# Calculated elastic constant C11 and transverse speed of sound for crystals of space group P4mm

Below are 14 crystals of space group P4mm. Their elastic constant C11 and transverse speed of sound come from calculations with PBEsol, run in GPAW. Keep in mind that the mean atomic mass is fixed by the formula. It is not an outcome of the calculations.

| crystal | C11 (GPa) | transverse speed of sound (km/s) | mean atomic mass (u) |
|---|---|---|---|
| WTeO6 | 375.7 | 4.4 | 50.9 |
| TiCr2WC2 | 508.9 | 4.3 | 60.0 |
| WMoSi2Ge2 | 385.5 | 4.2 | 80.2 |
| TaWSi2Ge2 | 325.7 | 3.8 | 94.4 |
| TiAlIrRu | 317.4 | 3.0 | 92.0 |
| TiNbAlW | 274.1 | 2.9 | 87.9 |
| Na2Mg2SbP | 75.1 | 2.6 | 41.2 |
| K2Mg2SbP | 65.8 | 2.6 | 46.6 |
| Rb2Mg2SbP | 60.7 | 2.2 | 62.0 |
| Cs2Mg2SbP | 55.0 | 1.9 | 77.9 |
| Rb2Ca2SbAs | 42.9 | 1.8 | 74.6 |
| Na2Ag2TeSe | 67.4 | 1.6 | 78.0 |
| K2Ag2TeSe | 56.9 | 1.6 | 83.4 |
| NaLiAg2Se2 | 78.3 | 1.6 | 67.3 |

Of all the crystals here, TiCr2WC2 has the highest elastic constant C11, with 508.9 GPa. The lowest elastic constant C11 is found for Rb2Ca2SbAs, with 42.9 GPa. The transverse speed of sound and the elastic constant C11 tend to move together. A crystal with a higher transverse speed of sound usually has a higher elastic constant C11 as well. The tendency does not hold everywhere. Take Rb2Mg2SbP and NaLiAg2Se2. The transverse speed of sound of Rb2Mg2SbP is 2.2 km/s and that of NaLiAg2Se2 is 1.6 km/s, so Rb2Mg2SbP has the higher transverse speed of sound. Even so, the elastic constant C11 of Rb2Mg2SbP is lower than that of NaLiAg2Se2, 60.7 GPa compared with 78.3 GPa. A further exception comes from Cs2Mg2SbP and Na2Ag2TeSe. Here Cs2Mg2SbP has a higher transverse speed of sound of 1.9 km/s, while Na2Ag2TeSe has 1.6 km/s. Even so, the elastic constant C11 of Cs2Mg2SbP is lower: 55.0 GPa against 67.4 GPa. Calculations of this kind do not show whether all of these crystals can be made. Some of them exist only on paper.